Survey of crystals of space group P4/mmm with respect to shear modulus and elastic constant C44

The table below lists the shear modulus and elastic constant C44 of 10 crystals of space group P4/mmm, calculated with PET-OMat-S in UPET. The mean atomic mass listed in the table is not a result of the calculations but follows directly from the chemical formula.

| crystal | shear modulus (GPa) | mean atomic mass (u) | C44 (GPa) |
|---|---|---|---|
| NaLaSbI | 18 | 102.6 | 10.50 |
| Li2GaPTe | 16 | 48.4 | 16.63 |
| Sc2Ga8Cu | 31 | 64.7 | 34.09 |
| Mg6AgAu | 21 | 56.3 | 35.76 |
| Ta5Mo3 | 56 | 149.1 | 40.83 |
| Al3Cu2Rh | 36 | 51.8 | 90.04 |
| Ti2NbAl12Mo | 83 | 38.0 | 90.95 |
| GdYN2 | 110 | 68.5 | 109.84 |
| NbMoGe4 | 106 | 79.9 | 121.37 |
| CoNi6Pt | 91 | 75.8 | 123.41 |

As a rule, the crystals whose elastic constant C44 is higher are also those whose shear modulus is higher. The tendency is not without exceptions. Not every pair follows the trend, however. CoNi6Pt has a higher elastic constant C44 than GdYN2, with 123.41 GPa compared with 109.84 GPa, but its shear modulus of 91 GPa is lower than the 110 GPa of GdYN2. With an elastic constant C44 of 90.04 GPa, Al3Cu2Rh is close to Ti2NbAl12Mo (90.95 GPa). Their shear moduli, however, are clearly different: 36 GPa for Al3Cu2Rh and 83 GPa for Ti2NbAl12Mo. At the two ends of the range in shear modulus are Li2GaPTe, with 16 GPa, and GdYN2, with 110 GPa. Dividing the table into the 3 crystals that contain molybdenum and the remainder gives mean shear moduli of 82 GPa and 46 GPa, respectively.